**Computed density of states near the Fermi level, distance to the site's neighbours and change in volume per atom across point defects in crystals that contain antimony**

For 12 point defects in crystals that contain antimony, the density of states near the Fermi level, distance to the site's neighbours and change in volume per atom were calculated with r2SCAN using the unnamed code. The results are given below.

| crystal | crystal structure | defect | DOS within 0.4 eV of the Fermi level (states/eV per atom) | mean distance to neighbours (Å) | change in volume (%) |
|---|---|---|---|---|---|
| Pa3Sb4 | I-43d | La-doped, cell of 28 atoms | 2.15 | 3.25 | 1.336 |
| La5Sb3 | P6_3/mcm | Sr-doped, cell of 32 atoms | 0.93 | 3.43 | 0.403 |
| NaFe4Sb12 | Im-3 | 25% Ni | 0.31 | 2.59 | −1.276 |
| Ti2SbP | P6_3/mmc | 12.5% Cd | 0.54 | 2.92 | 0.065 |
| NaScBi2Sb2 | Amm2 | 10% Pb | 0.31 | 3.41 | 1.233 |
| CuSn2Sb3 | Cc | Ge-doped, cell of 36 atoms | 0.13 | 2.71 | −1.069 |
| ThSbTe | P4/nmm | La-doped, cell of 24 atoms | 0.38 | 3.34 | 0.459 |
| Sb3Te2 | R-3m | Se-doped, cell of 65 atoms | 0.49 | 3.26 | −0.375 |
| NiSb3 | Im-3 | 25% Fe | 0.38 | 2.53 | −1.446 |
| In4Ag3Sb | Pm | 16.7% Pb | 0.35 | 3.17 | 4.322 |
| GaIn3Sb2As2 | Pm | 12.5% Sn | 0.36 | 2.89 | −0.236 |
| InCoCuSb | Pmn2_1 | 12.5% As | 0.54 | 2.49 | −1.184 |

The distance to the site's neighbours ranges from 2.49 Å for InCoCuSb with 12.5% As to 3.43 Å for Sr-doped La5Sb3. The distance to the site's neighbours is mostly larger where the change in volume per atom is larger, though not in every case. The tendency does not hold for In4Ag3Sb with 16.7% Pb and Sr-doped La5Sb3. Although In4Ag3Sb with 16.7% Pb has the larger change in volume per atom, 4.322 % compared with 0.403 %, its distance to the site's neighbours of 3.17 Å is smaller than the 3.43 Å of Sr-doped La5Sb3. Likewise, La-doped Pa3Sb4 has a larger change in volume per atom than La-doped ThSbTe (1.336 % and 0.459 %, respectively), while the distance to the site's neighbours of La-doped Pa3Sb4 (3.25 Å) is smaller than that of La-doped ThSbTe (3.34 Å).